Below are the minimum direct gap, effective electron mass and effective hole mass of 8 crystals that contain lead. These were computed, not measured. We used PBEsol as run in GPAW. Before these calculations, the structures were relaxed with PBE. The mean atomic mass in the table followed directly from each formula.

| crystal | minimum direct gap (eV) | electron mass (mₑ) | mean atomic mass (u) | hole mass (mₑ) |
|---|---|---|---|---|
| CdPbF4 (P4/mmm) | 3.41 | 0.482 | 65.93 | 2.337 |
| CaPb2Cl6 (I4/mmm) | 2.34 | 0.741 | 74.13 | 2.275 |
| PbBrF (P4/nmm) | 2.51 | 0.448 | 102.03 | 1.271 |
| CdPb3Te3S (Pmm2) | 0.91 | 0.516 | 143.61 | 0.558 |
| CsPbI2Cl (Pmmm) | 2.32 | 0.750 | 125.87 | 0.512 |
| Zn3PbTe4 (P3m1) | 1.07 | 0.519 | 114.22 | 0.352 |
| MgPbSeS (R3m) | 1.02 | 0.273 | 85.63 | 0.281 |
| Cs2SnPbCl6 (P4/mmm) | 1.32 | 0.237 | 80.44 | 0.149 |

We saw a tendency in the table. Where the effective hole mass was larger, the minimum direct gap was mostly larger too. Compare CdPb3Te3S with Cs2SnPbCl6. The effective hole mass of CdPb3Te3S was 0.558 mₑ, that of Cs2SnPbCl6 was 0.149 mₑ. The minimum direct gap came to 0.91 eV and 1.32 eV. So the minimum direct gap of CdPb3Te3S was smaller, against the tendency.